This memo covers 13 crystals that contain cobalt. For each one the table gives net spin moment per atom and degree of spin polarisation near the Fermi level, as calculated with r2SCAN in the unnamed plane-wave code. The crystal structures had been relaxed beforehand with PBE. Keep in mind that these calculations cannot show whether all of these crystals can be made. Some of them exist only on paper.

| crystal | structure | net moment per atom (μB) | degree of spin polarisation (%) |
|---|---|---|---|
| MnCoRu2 | Imm2 | 1.402 | 7.06 |
| MnAl2Co | P4/mmm | 0.620 | 8.41 |
| Mn2Co4HgGe | R-3m | 1.399 | 20.57 |
| Zr2VCoH6 | Amm2 | 0.218 | 29.39 |
| GaTlCo4Re2 | R-3m | 0.723 | 38.29 |
| MnFe2Co | Imm2 | 2.567 | 40.33 |
| Fe3Co2 | R-3m | 2.401 | 41.31 |
| MnCo3 | Cmmm | 2.223 | 54.73 |
| CoNiCu | Fmm2 | 0.859 | 64.90 |
| Fe2Co3Ni2 | I4mm | 1.772 | 66.37 |
| ErGa5Co | P4/mmm | 0.365 | 66.54 |
| Co3Ni2Pd2 | R3m | 1.143 | 67.18 |
| CsLiCoF4 | P4/mmm | 0.429 | 100.00 |

Of all the crystals listed, MnFe2Co has the largest net spin moment per atom (2.567 μB) and Zr2VCoH6 the smallest (0.218 μB). Knowing the degree of spin polarisation near the Fermi level of a crystal here tells you little about its net spin moment per atom. For Fe2Co3Ni2 and ErGa5Co the degree of spin polarisation near the Fermi level is almost equal (66.37 % vs. 66.54 %), whereas the net spin moment per atom is clearly different (1.772 μB vs. 0.365 μB). Taking the 3 crystals that contain iron as one group, their mean net spin moment per atom is 2.247 μB, while the rest of the table averages 0.938 μB.